# Table of longitudinal speed of sound and elastic constant C44 for crystals of three elements

This table holds longitudinal speed of sound and elastic constant C44 for 11 crystals of three elements, each obtained from SevenNet-0 calculations run in SevenNet 0.13.0.

| crystal | longitudinal speed of sound (km/s) | C44 (GPa) |
|---|---|---|
| ScInN2 (P4/mmm) | 6.959 | 91.79 |
| TiCo2Ag (P-6m2) | 4.797 | 39.99 |
| Al2PN (R3m) | 6.915 | 38.41 |
| LiAgF2 (P4/mmm) | 3.818 | 14.38 |
| ScZrC2 (R-3m) | 8.499 | 129.57 |
| AlInO3 (R3) | 6.588 | 53.39 |
| TaNbW2 (Heusler) | 4.333 | 23.32 |
| MnNiAs (half-Heusler) | 4.177 | 31.42 |
| Cu3AgO2 (R-3m) | 3.777 | 4.19 |
| ScInO3 (R-3c) | 6.365 | 52.14 |
| Y3InP4 (Pm-3m) | 5.616 | 32.72 |

Where the elastic constant C44 is higher, the longitudinal speed of sound is usually higher too. Compare ScInO3 with Al2PN: elastic constant C44 52.14 GPa and 38.41 GPa, longitudinal speed of sound 6.365 km/s and 6.915 km/s. Here the higher elastic constant C44 comes with the lower longitudinal speed of sound. Averaged over the 3 crystals that contain scandium, the elastic constant C44 is 91.17 GPa. The remaining entries average 29.73 GPa. Of all entries, ScZrC2 reaches the highest elastic constant C44 (129.57 GPa), while Cu3AgO2 has the lowest (4.19 GPa).